**Calculated density, band gap and mean nearest-neighbour distance of crystals that contain silver**

The table below lists the density, band gap and mean nearest-neighbour distance of 6 crystals that contain silver. I calculated all values with PW91 in Quantum ESPRESSO.

| crystal | structure | density (g/cm³) | band gap (eV) | mean nearest-neighbour distance (Å) |
|---|---|---|---|---|
| LiAg2Ge | Heusler | 7.356 | 0.0 | 2.787 |
| AgGaS2 | I-42d | 4.542 | 0.9 | 2.379 |
| AgF | rock salt | 6.730 | 0.0 | 2.501 |
| AgGaS2 | R3m | 5.118 | 0.5 | 2.457 |
| AgI | rock salt | 6.721 | 0.7 | 3.072 |
| Mg2AgAu | Heusler | 8.089 | 0.0 | 2.867 |

As a rule, where the density is higher, the band gap is smaller. Among the exceptions I count AgI and AgGaS2 (R3m). Here the crystal with the higher density, AgI (6.721 g/cm³ against 5.118 g/cm³), has the larger band gap (0.7 eV against 0.5 eV). Compare AgF and AgI: almost equal in density, at 6.730 g/cm³ and 6.721 g/cm³, yet far apart in band gap, at 0.0 eV and 0.7 eV.